Crystals of space group R32: density and minimum optical phonon frequency

This table gives calculated density and minimum optical phonon frequency for 12 crystals of space group R32. All values come from SevenNet-l3i5 calculations that we run in SevenNet.

| crystal | density (g/cm³) | min. optical phonon at Γ (cm⁻¹) |
|---|---|---|
| CaSc2ZrO6 | 4.186 | -228.8 |
| BaSc2NbO6 | 4.999 | -220.7 |
| LaScAl2O6 | 5.281 | -198.7 |
| YScAl2O6 | 4.682 | -187.2 |
| RbLiTa2O6 | 7.130 | -183.6 |
| KLiTa2O6 | 6.745 | -151.6 |
| Ca6Ti2CoPdO12 | 4.153 | -126.5 |
| NaLiTa2O6 | 6.968 | -121.4 |
| LaAl2InO6 | 6.227 | -118.9 |
| LaYAl2O6 | 5.798 | -86.2 |
| Cu5As | 8.588 | 81.2 |
| Ta2NbN3 | 12.496 | 152.4 |

Of all the crystals here, Ta2NbN3 shows the highest density, at 12.496 g/cm³, while Ca6Ti2CoPdO12 shows the lowest density, at 4.153 g/cm³. The density and the minimum optical phonon frequency mostly rise together: a higher density usually comes with a higher minimum optical phonon frequency.

The trend breaks for LaScAl2O6 and Ca6Ti2CoPdO12. Although the density of LaScAl2O6 is higher (5.281 g/cm³, compared with 4.153 g/cm³ for Ca6Ti2CoPdO12), the minimum optical phonon frequency of LaScAl2O6 is lower (-198.7 cm⁻¹, compared with -126.5 cm⁻¹). Taking the 4 crystals that contain tantalum as one group, we obtain a mean density of 8.335 g/cm³. The other crystals give 5.489 g/cm³.

When the table gives a negative phonon frequency, we read it as an imaginary frequency. It indicates that the crystal is not stable in the structure we use here.